### Crystals that contain tin: band gap and effective hole mass

This table covers band gap and effective hole mass for 11 crystals that contain tin. The numbers come from calculations. They were run in VASP with rSCAN. Before these calculations, the structures were relaxed. The method for that step was PBE.

| crystal | structure | band gap (eV) | hole mass (mₑ) |
|---|---|---|---|
| Sn2Bi2O7 | Fd-3m | 3.087 | 3.402 |
| SnSiO4 | P6_3 | 3.480 | 3.008 |
| HfSnO4 | P2/c | 3.796 | 2.109 |
| Mg2GeSnO6 | R3 | 3.575 | 1.931 |
| Ba2Ti4SnPbO12 | Amm2 | 1.926 | 1.440 |
| BaSr2Ti2SnO9 | P3m1 | 2.784 | 1.167 |
| BaTi2SnO6 | I4mm | 1.716 | 1.161 |
| BaSrTiSnO6 | Pmmm | 2.838 | 1.143 |
| Pt2Sn2SeS7 | Cm | 0.920 | 0.754 |
| SnC | R3m | 0.908 | 0.199 |
| Si3Ge5Sn2 | Cm | 0.300 | 0.064 |

The top value of the band gap belongs to HfSnO4: 3.796 eV. The bottom value belongs to Si3Ge5Sn2: 0.300 eV. There is a trend here. Where the band gap is larger, the effective hole mass is mostly larger as well. Not every pair fits. HfSnO4 has the larger band gap, 3.796 eV compared with 3.087 eV for Sn2Bi2O7. Its effective hole mass, 2.109 mₑ, is smaller than the 3.402 mₑ of Sn2Bi2O7. Averages help here. The 8 crystals that contain oxygen reach a mean band gap of 2.900 eV. The rest give a mean of 0.709 eV.